For 11 elemental crystals, transverse speed of sound and maximum zone-centre phonon frequency without LO shift as calculated with r2SCAN using GPAW 26.7.0.

| crystal | transverse speed of sound (km/s) | max. phonon at Γ, no LO shift (cm⁻¹) |
|---|---|---|
| Al (P6_3/mmc) | 3.69 | 346.30 |
| C (diamond) | 12.47 | 1321.96 |
| Si (C2/m) | 5.15 | 541.95 |
| C (P6_3/mmc) | 12.52 | 1328.65 |
| Zr (P6/mmm) | 2.78 | 156.19 |
| Tl (hcp) | 0.65 | 84.68 |
| Ti (hcp) | 3.38 | 173.40 |
| Sn (diamond) | 2.14 | 189.95 |
| Ru (hcp) | 4.06 | 255.80 |
| Si (P6_3/mmc) | 5.41 | 513.82 |
| Te (P3_221) | 1.41 | 141.01 |

- C (P6_3/mmc) has the highest transverse speed of sound (12.52 km/s), and Tl has the lowest transverse speed of sound (0.65 km/s).
- Transverse speed of sound and maximum zone-centre phonon frequency without LO shift tend to rise together in this table.
- An exception is Zr: its transverse speed of sound is higher than that of Sn (2.78 km/s against 2.14 km/s), yet its maximum zone-centre phonon frequency without LO shift is lower (156.19 cm⁻¹ against 189.95 cm⁻¹).